### Calculated effective electron mass, formation energy, band gap and mean nearest-neighbour distance of crystals that contain oxygen

The table lists effective electron mass, formation energy, band gap and mean nearest-neighbour distance for 11 crystals that contain oxygen, calculated with PBEsol in VASP 6.6.1.

\begin{tabular}{lrrrrr}
\hline
crystal & structure & electron mass (mₑ) & formation energy (eV/atom) & band gap (eV) & mean nearest-neighbour distance (Å) \\
\hline
YInCu2O4 & P-3m1 & 0.472 & -1.805 & 0.6 & 1.92 \\
SrTiPb2O6 & P4mm & 0.299 & -2.087 & 0.7 & 2.10 \\
Sc3GaCu4O8 & P-3m1 & 0.573 & -2.161 & 1.0 & 1.89 \\
LaInAu2O4 & C2/m & 0.431 & -1.575 & 1.4 & 2.07 \\
CsLiNb2O6 & P4/mmm & 0.380 & -2.444 & 1.4 & 2.17 \\
NaScSn2O6 & P4/mmm & 0.244 & -1.892 & 1.5 & 2.15 \\
K2NaLiTa4O12 & Amm2 & 0.449 & -2.735 & 2.2 & 2.06 \\
CdAl2O4 & R3m & 0.309 & -2.485 & 2.3 & 1.91 \\
KNaSb2O6 & R3 & 0.411 & -1.713 & 2.7 & 2.09 \\
KSrGeO3F & P-6m2 & 0.511 & -2.225 & 2.7 & 2.03 \\
Hf2SiGeO8 & Cmm2 & 0.632 & -2.857 & 2.7 & 1.87 \\
\hline
\end{tabular}

Hf2SiGeO8 has the largest effective electron mass in the table, 0.632 mₑ, and NaScSn2O6 the smallest, 0.244 mₑ. The mean nearest-neighbour distance and the effective electron mass tend to move in opposite directions: a larger mean nearest-neighbour distance mostly comes with a smaller effective electron mass. An exception: LaInAu2O4 has a larger mean nearest-neighbour distance than CdAl2O4 (2.07 Å against 1.91 Å), while its effective electron mass is larger (0.431 mₑ against 0.309 mₑ). A further exception: CsLiNb2O6 has a larger mean nearest-neighbour distance than SrTiPb2O6, 2.17 Å against 2.10 Å, but its effective electron mass is larger, 0.380 mₑ against 0.299 mₑ. The mean nearest-neighbour distance barely separates YInCu2O4 from CdAl2O4 (1.92 Å, 1.91 Å). The effective electron mass does: 0.472 mₑ for YInCu2O4, 0.309 mₑ for CdAl2O4.